Using SIESTA 5.4.2 and the AM05 method, we computed the distance to the site's neighbours and change in volume per atom for 8 point defects in crystals that contain copper, and the table gathers them in one place.

| crystal | crystal structure | defect | mean distance to neighbours (Å) | change in volume (%) |
|---|---|---|---|---|
| Al2Cu | CdI2 type | 12.5% Zn | 2.72 | -1.226 |
| LiCuAu | Imma | 8.33% Al | 3.02 | -0.345 |
| Cu2ZnSnS4 | I-4 | Lu-doped, cell of 32 atoms | 2.52 | 0.358 |
| CuSnPF | P4/mmm | 12.5% Ag | 2.39 | 0.801 |
| Sr2CuO4 | I4/mmm | N-doped, cell of 35 atoms | 1.83 | 0.884 |
| CuInS2 | I-42d | 25% Pt | 2.35 | 1.260 |
| Cu2O | Pn-3m | F-doped, cell of 24 atoms | 1.99 | 2.889 |
| Na3CuO2 | Ibam | Ca-doped, cell of 24 atoms | 2.30 | 3.969 |

No crystal here exceeds Ca-doped Na3CuO2 in change in volume per atom, which reaches 3.969 %, and none falls below Al2Cu with 12.5% Zn, at -1.226 %. Crystals with a larger distance to the site's neighbours tend to have a smaller change in volume per atom. Compare Ca-doped Na3CuO2 and N-doped Sr2CuO4: the distance to the site's neighbours is larger for Ca-doped Na3CuO2 (2.30 Å, against 1.83 Å), while the change in volume per atom is larger (3.969 %, against 0.884 %). The 3 crystals that contain oxygen have a mean change in volume per atom of 2.581 %, while the rest average 0.170 %.